## Maximum gap near the Fermi level and maximum atomic spin moment of point defects in crystals that contain nitrogen

For 9 point defects in crystals that contain nitrogen, the maximum gap near the Fermi level and maximum atomic spin moment were calculated with PBE0 in VASP and are given in the table. Before these calculations, each structure was relaxed with PBE.

```
crystal     crystal structure                                                    defect  max. gap near the Fermi level (eV)  max. spin moment of an atom (μB)
Si3N4                   I-43d                                In-doped, cell of 28 atoms                               4.793                              0.10
Li16Nb2N8O                R-3  Li vacancy (next to 6 Li, 3 N and 1 O), cell of 26 atoms                               3.878                              0.22
AlN                  wurtzite                                Si-doped, cell of 36 atoms                               2.207                              0.23
Sc5In2N7                 C2/m                Sc vacancy (site 2 of 3), cell of 41 atoms                               2.005                              0.27
Al4GaInN6                P3m1                                Hg-doped, cell of 36 atoms                               1.961                              0.29
NaNO3                     R32                                Si-doped, cell of 45 atoms                               3.740                              0.30
AlBN2                     R3m                               B vacancy, cell of 27 atoms                               2.101                              0.42
GaIn3N4                  P3m1                              Ga vacancy, cell of 31 atoms                               1.716                              0.59
Si3Ge3N8                   Pm                Ge vacancy (site 1 of 3), cell of 27 atoms                               2.071                              0.72
```

Maximum atomic spin moment and maximum gap near the Fermi level tend to move in opposite directions in this table. Compare Si-doped NaNO3 with the Sc vacancy in Sc5In2N7: maximum atomic spin moment 0.30 μB against 0.27 μB, maximum gap near the Fermi level 3.740 eV against 2.005 eV. The maximum atomic spin moment of Si-doped NaNO3 is larger, yet its maximum gap near the Fermi level is larger. The largest maximum gap near the Fermi level in the table belongs to In-doped Si3N4 (4.793 eV), the smallest to the Ga vacancy in GaIn3N4 (1.716 eV).